**Films that contain aluminium compared by band gap, ionisation energy and electron affinity**

The table lists the band gap, ionisation energy and electron affinity of 9 films that contain aluminium, calculated with r2SCAN in VASP.

\begin{tabular}{lrrrrr}
\hline
crystal & crystal structure & film & band gap (eV) & ionisation energy (eV) & electron affinity (eV) \\
\hline
Al3As2P(100) & I-4m2 & 8.0 Å & 1.5 & 5.729 & 4.180 \\
Al2GaSb3(010) & Imm2 & 19.6 Å & 0.9 & 4.917 & 4.044 \\
Al2PN(100) & P-4m2 & 12.4 Å & 1.0 & 4.988 & 4.016 \\
AlIn2SbP2(010) & Imm2 & 8.6 Å & 0.9 & 4.811 & 3.959 \\
Al2GaN3(11-20) & P-3m1 & 8.7 Å & 0.9 & 4.827 & 3.957 \\
AlInP2(110) & I-42d & 8.0 Å & 1.8 & 5.792 & 3.953 \\
AlGa3As2P2(010) & Cm & 3.9 Å & 2.1 & 5.758 & 3.636 \\
GaAlN2(11-20) & P3m1 & 7.9 Å & 2.5 & 5.861 & 3.320 \\
AlBN2(010) & Cm & 5.3 Å & 2.4 & 5.182 & 2.776 \\
\hline
\end{tabular}

At 5.861 eV, the ionisation energy of GaAlN2(11-20) is the highest. At 4.811 eV, that of AlIn2SbP2(010) is the lowest. Where the ionisation energy is higher, the band gap tends to be larger as well. AlInP2(110) breaks this tendency: its ionisation energy is higher than that of AlBN2(010) (5.792 eV against 5.182 eV), yet its band gap is smaller (1.8 eV against 2.4 eV).